# Band gap, surface energy, work function and density of states near the Fermi level of films that contain hydrogen

This table holds the band gap, surface energy, work function and density of states near the Fermi level of 8 films that contain hydrogen. The numbers come from PBE calculations run in GPAW 26.7.0.

| crystal | crystal structure | film | band gap (eV) | surface energy (J/m²) | work function (eV) | DOS within 0.2 eV of the Fermi level (states/eV per atom) |
|---|---|---|---|---|---|---|
| HfTiH4(11-20) | R-3m | 8.2 Å | 0.00 | 1.6 | 3.13 | 0.49 |
| Ni2H(11-20) | R-3m | 6.4 Å | 0.00 | 1.9 | 4.46 | 1.08 |
| ZrHfH4(010) | C2/m | 5.3 Å | 0.00 | 1.8 | 2.73 | 0.33 |
| TiH2(111) | fluorite | 17.9 Å | 0.00 | 1.3 | 4.14 | 0.67 |
| ZrCoH3(100) | Cmcm | 3.5 Å | 0.00 | 1.5 | 3.60 | 0.37 |
| TiMoHN(11-20) | R3m | 5.9 Å | 0.00 | 2.3 | 3.45 | 0.71 |
| VMoH(010) | Cm | 6.3 Å | 0.00 | 2.6 | 4.00 | 0.72 |
| Sr2CoH6(111) | Fm-3m | 8.6 Å | 0.00 | 0.5 | 1.34 | 0.28 |

The surface energy spans from 0.5 J/m² for Sr2CoH6(111) to 2.6 J/m² for VMoH(010). Crystals with a higher density of states near the Fermi level tend to have a higher surface energy as well. Not all crystals follow it. TiH2(111) has a higher density of states near the Fermi level than ZrHfH4(010), 0.67 states/eV per atom versus 0.33 states/eV per atom. Its surface energy, however, is lower: 1.3 J/m² versus 1.8 J/m².